# Crystals of space group Imm2: band gaps

Calculated band gaps of 13 crystals of space group Imm2 (SCAN, VASP). Geometries come from a prior relaxation with r2SCAN. The formula alone gives the mean atomic mass. It is not a calculated result.

```
crystal      mean atomic mass (u)  band gap (eV)
Al3Sb2As                     66.6           1.25
Al2BAsP2                     33.6           1.26
In3BiTe4Se2                 122.2           0.00
AlGaCu2O4                    36.0           1.76
Cd4HgTe5                    128.8           0.48
TaVN2                        65.0           0.00
LaSc3S6                      46.6           1.39
LaSc3Se6                     74.8           1.01
ScHfW2Mo2                   130.5           0.00
LaSc3O6                      37.0           4.14
TaWN2                        98.2           0.00
InB2Sb3                      83.6           0.00
Ag4Au4Sn                    148.7           0.00
```

Crystals with a higher mean atomic mass mostly have a smaller band gap. Cd4HgTe5 is an exception: its mean atomic mass is higher than that of TaVN2 (128.8 u against 65.0 u), yet its band gap is larger (0.48 eV against 0.00 eV). Likewise, LaSc3O6 has a higher mean atomic mass than Al2BAsP2 (37.0 u against 33.6 u), and its band gap (4.14 eV) is nonetheless larger than that of Al2BAsP2 (1.26 eV). Mean band gap: 2.18 eV for the 3 crystals that contain lanthanum, 0.47 eV for the rest. Along LaSc3O6 4.14 eV, LaSc3S6 1.39 eV, LaSc3Se6 1.01 eV, where one element descends its group, the band gap falls steadily.